# Results for crystals of space group Pmm2: maximum zone-centre phonon frequency without LO shift and volume per atom

We calculated the maximum zone-centre phonon frequency without LO shift and volume per atom of 6 crystals of space group Pmm2 with PBEsol in GPAW 26.7.0. The table reports the results.

| crystal | max. phonon at Γ, no LO shift (cm⁻¹) | volume per atom (Å³) |
|---|---|---|
| Ba2TaBiO6 | 769.06 | 17.4 |
| MgZnTeSe | 284.46 | 27.2 |
| Al8As7P | 415.99 | 22.6 |
| Si3Ge5 | 461.39 | 21.8 |
| Al4BiSbP2 | 379.04 | 25.0 |
| Zn3HgTe2Se2 | 211.40 | 26.5 |

The volume per atom ranges from 17.4 Å³ for Ba2TaBiO6 to 27.2 Å³ for MgZnTeSe. The volume per atom and the maximum zone-centre phonon frequency without LO shift broadly run in opposite directions. The tendency does not hold for MgZnTeSe and Zn3HgTe2Se2. Although the volume per atom is larger for MgZnTeSe, at 27.2 Å³ compared with 26.5 Å³, its maximum zone-centre phonon frequency without LO shift of 284.46 cm⁻¹ is higher than the 211.40 cm⁻¹ of Zn3HgTe2Se2.